All values in the table were calculated with PBEsol using VASP. They cover the formation energy, lattice thermal conductivity at 300 K and maximum zone-centre phonon frequency without LO shift of 6 crystals that contain aluminium.

| crystal | structure | formation energy (eV/atom) | lattice thermal conductivity at 300 K (W/(m K)) | max. phonon at Γ, no LO shift (cm⁻¹) |
|---|---|---|---|---|
| AlIn2N3 | I-4m2 | -0.4609 | 70.48 | 645.30 |
| AlGa3P4 | P-43m | -0.4451 | 54.83 | 430.10 |
| Al2CO | I-42d | -1.2746 | 43.11 | 803.91 |
| Ga3AlAs4 | Amm2 | -0.3371 | 29.93 | 362.49 |
| Al3Ga3Sb5As | P3m1 | -0.1320 | 19.22 | 325.69 |
| NaAlSi | half-Heusler | 0.0908 | 8.05 | 334.15 |

Across the table, the maximum zone-centre phonon frequency without LO shift largely falls as the formation energy rises. NaAlSi and Al3Ga3Sb5As do not follow this: NaAlSi has the higher formation energy (0.0908 eV/atom against -0.1320 eV/atom), but its maximum zone-centre phonon frequency without LO shift is higher (334.15 cm⁻¹ against 325.69 cm⁻¹). The highest formation energy belongs to NaAlSi and the lowest formation energy to Al2CO.